**Computed lattice parameter a, formation energy and density for selected crystals of space group P3m1 that contain carbon**

The table below listed the lattice parameter a, formation energy and density of 19 crystals of space group P3m1 that contain carbon, all calculated with r2SCAN+SOC in the unnamed code.

| crystal | a (Å) | formation energy (eV/atom) | density (g/cm³) |
|---|---|---|---|
| Nb2W2CN3 | 2.8929 | -0.695 | 12.0 |
| ZrHf2CN2 | 3.2468 | -1.683 | 11.2 |
| TiWC | 2.9973 | -0.550 | 10.8 |
| Ti2Ta2CN | 3.0581 | -1.003 | 10.2 |
| ZrNb2CN2 | 3.1832 | -1.194 | 7.7 |
| V3WSi2C2 | 3.0078 | -0.439 | 7.4 |
| Ge3Pb2C | 4.0565 | 0.576 | 7.3 |
| HfMo2SiC4 | 3.3738 | 0.094 | 7.2 |
| Nb2V2CN3 | 2.8639 | -0.923 | 7.2 |
| V3Al2WC2 | 2.9199 | -0.482 | 7.1 |
| TiMoC | 3.0043 | -0.558 | 6.9 |
| WSi2C3 | 3.0939 | 0.063 | 6.8 |
| TaSi2C3 | 3.1622 | -0.100 | 6.5 |
| Ge2Sn3C | 4.0837 | 0.487 | 5.8 |
| Ge3Sn2C | 3.9664 | 0.413 | 5.8 |
| TiNb2SiC4 | 3.3364 | -0.138 | 5.0 |
| Si2Ge3C | 3.6947 | 0.400 | 4.4 |
| MgZrSeC | 3.9546 | -0.368 | 3.9 |
| NbSi5C6 | 3.1171 | -0.201 | 3.8 |

Of all entries, Ge2Sn3C had the largest lattice parameter a (4.0837 Å) and Nb2V2CN3 the smallest lattice parameter a (2.8639 Å). On the whole, the lattice parameter a was larger where the formation energy was higher. For V3Al2WC2 compared with ZrHf2CN2, the tendency was reversed. The formation energy was -0.482 eV/atom against -1.683 eV/atom, while the lattice parameter a was 2.9199 Å against 3.2468 Å, so V3Al2WC2 had the higher formation energy and still the smaller lattice parameter a. We also recorded an exception for TiWC against ZrNb2CN2. With formation energy values of -0.550 eV/atom and -1.194 eV/atom, TiWC was the one with the higher formation energy, but its lattice parameter a (2.9973 Å) was smaller than that of ZrNb2CN2 (3.1832 Å). Taking only the 4 crystals that contain germanium, we obtained a mean lattice parameter a of 3.9503 Å, compared with 3.1475 Å for all others.